# The lattice parameter a and density of selected crystals with the spinel structure that contain oxygen, as calculated

For 10 crystals with the spinel structure that contain oxygen, we report the lattice parameter a and density as obtained from calculations with MACE-MPA-0, run in MACE 0.3.16. The mean atomic mass is included for reference and comes from the formula, not from the calculations.

| crystal | mean atomic mass (u) | a (Å) | density (g/cm³) |
|---|---|---|---|
| MgTi2O4 | 26.3 | 8.53 | 3.935 |
| Al2GeO4 | 27.2 | 8.56 | 4.036 |
| CaCr2O4 | 29.7 | 8.81 | 4.036 |
| Al2CuO4 | 25.9 | 8.17 | 4.420 |
| MgCo2O4 | 29.5 | 8.24 | 4.892 |
| CdFe2O4 | 41.2 | 8.86 | 5.510 |
| MgRh2O4 | 42.0 | 8.66 | 6.014 |
| In2CuO4 | 51.0 | 9.04 | 6.420 |
| MnRh2O4 | 46.4 | 8.74 | 6.472 |
| MgIr2O4 | 67.5 | 8.70 | 9.550 |

The lattice parameters a and mean atomic masses in the table broadly rise together, so that a crystal with a larger lattice parameter a usually also has a higher mean atomic mass. An example that runs the other way is CdFe2O4, whose lattice parameter a of 8.86 Å is larger than the 8.70 Å of MgIr2O4, while its mean atomic mass, 41.2 u, is lower than the 67.5 u found for MgIr2O4.

The same kind of departure appears when CaCr2O4 is compared with MgRh2O4. The lattice parameter a of CaCr2O4 is larger, at 8.81 Å versus 8.66 Å, while its mean atomic mass is lower, at 29.7 u versus 42.0 u. The lattice parameter a ranges from 8.17 Å for Al2CuO4 up to 9.04 Å for In2CuO4.